The table lists the formation energy, shear modulus and Poisson's ratio of 11 crystals that contain ruthenium, calculated with MACE-MPA-0 in MACE.

\begin{tabular}{lrrrr}
\hline
crystal & structure & formation energy (eV/atom) & shear modulus (GPa) & Poisson's ratio \\
\hline
Ru8SiGe7 & R3 & -0.33 & 90 & 0.278 \\
Co8PdRu & P2/c & 0.11 & 97 & 0.282 \\
Co3NiPtRu5 & P4mm & 0.17 & 131 & 0.290 \\
HfRu & CsCl type & -0.81 & 88 & 0.304 \\
CoAgPtRu & Pmmm & 0.37 & 81 & 0.314 \\
Ba2NbRuO6 & Fm-3m & -2.50 & 66 & 0.316 \\
NiCu3Ru2 & P-3m1 & 0.16 & 70 & 0.334 \\
Ti3Ta2CuRu4 & P4mm & -0.47 & 68 & 0.342 \\
TiRuSb2O6 & C2/m & -1.50 & 34 & 0.364 \\
Ta2NbRu3 & P4/mmm & -0.29 & 57 & 0.373 \\
Co2RhRu & P2/m & 0.32 & 54 & 0.387 \\
\hline
\end{tabular}

Crystals with a higher Poisson's ratio mostly have a lower shear modulus. Compare Co3NiPtRu5 with Ru8SiGe7: Co3NiPtRu5 has the higher Poisson's ratio (0.290 versus 0.278) but the higher shear modulus (131 GPa versus 90 GPa). Crystals that contain cobalt (4 of them) reach a mean shear modulus of 91 GPa, against 68 GPa for the rest.